**Data set on crystals of space group P-6m2, with formation energy and shear modulus**

The values below were calculated, not measured. They cover formation energy and shear modulus for 9 crystals of space group P-6m2 and were obtained with PBEsol in VASP 6.6.1.

```
crystal    formation energy (eV/atom)  shear modulus (GPa)
NiRu5                          0.0491               174.97
OsRe7                         −0.0306               204.87
Ag2AuPd                       −0.0421                41.91
Al2SbAs                       −0.1013                28.01
Ir3Ru3W2                      −0.2832               224.88
KSn2AsBr2                     −0.7771                13.29
TiW2CN2                       −0.9086               269.89
Ti2BrN                        −1.0228                98.67
Al2AgAuO4                     −2.0202                68.26
```

The formation energy ranged from −2.0202 eV/atom for Al2AgAuO4 to 0.0491 eV/atom for NiRu5. No clear relation between shear modulus and formation energy was found in this table.